Here you'll find 9 point defects in crystals that contain lead. For each, the change in volume per atom and distance to the site's neighbours were calculated with r2SCAN in the unnamed code.

| crystal | crystal structure | defect | change in volume (%) | mean distance to neighbours (Å) |
|---|---|---|---|---|
| SnPb4Te2S3 | Fmm2 | Br-doped, cell of 30 atoms | 2.083 | 3.257 |
| Sn2PbSe2S | P3m1 | 25% Bi | 1.475 | 2.946 |
| Sn3Pb3Se5S | P3m1 | In-doped, cell of 48 atoms | -0.866 | 3.065 |
| PbSe | rock salt | 6.25% Hf | -0.917 | 2.732 |
| Pb3TeSeS | P3m1 | Al-doped, cell of 24 atoms | -1.016 | 2.866 |
| TaPbS2 | P6_3/mmc | 12.5% Ga | -1.273 | 2.878 |
| PbS | rock salt | W-doped, cell of 32 atoms | -2.155 | 2.576 |
| Pb8Te3Se5 | P2/m | Li-doped, cell of 32 atoms | -2.259 | 3.054 |
| PbO2 | Pa-3 | 12.5% Ge | -4.461 | 1.960 |

The distance to the site's neighbours and the change in volume per atom mostly move together, so a larger distance to the site's neighbours usually means a larger change in volume per atom. Not every pair fits. The distance to the site's neighbours of Li-doped Pb8Te3Se5 is larger than that of PbSe with 6.25% Hf (3.054 Å against 2.732 Å), and still the change in volume per atom of Li-doped Pb8Te3Se5 is smaller (-2.259 % against -0.917 %). The change in volume per atom ranges from -4.461 % for PbO2 with 12.5% Ge up to 2.083 % for Br-doped SnPb4Te2S3. For the 3 crystals that contain tin, the mean change in volume per atom comes to 0.897 %. The remaining crystals average -2.014 %.